For this exercise we took 7 point defects in crystals that contain oxygen and calculated their maximum gap near the Fermi level and maximum atomic spin moment with LDA, using CP2K 2026.2. The results are in the table. All structures had been relaxed with r2SCAN before we ran the calculations described here.

\begin{tabular}{lrrrr}
\hline
crystal & crystal structure & defect & max. gap near the Fermi level (eV) & max. spin moment of an atom (μB) \\
\hline
MgMoO4 & C2/m & In-doped, cell of 24 atoms & 3.368 & 0.293 \\
CaAl2O4 & P2\_1/m & 3.12\% P & 2.103 & 0.708 \\
MgO2 & Pa-3 & B-doped, cell of 48 atoms & 1.916 & 0.151 \\
LaVO4 & I4\_1/amd & 4.17\% N & 1.864 & 0.844 \\
MnH4Cl2O2 & C2/m & Cu interstitial, cell of 37 atoms & 1.833 & 4.612 \\
Mg2GeO4 & spinel & P-doped, cell of 56 atoms & 1.496 & 0.805 \\
NaTi2BiO6 & R3 & Ti vacancy (6-fold site), cell of 29 atoms & 0.864 & 0.845 \\
\hline
\end{tabular}

Next we compared the maximum atomic spin moment with the maximum gap near the Fermi level. Crystals with a larger maximum atomic spin moment mostly had a smaller maximum gap near the Fermi level, though not in every case. The trend breaks for In-doped MgMoO4 and B-doped MgO2. Although the maximum atomic spin moment of In-doped MgMoO4 is larger (0.293 μB, compared with 0.151 μB for B-doped MgO2), the maximum gap near the Fermi level of In-doped MgMoO4 is larger (3.368 eV, compared with 1.916 eV).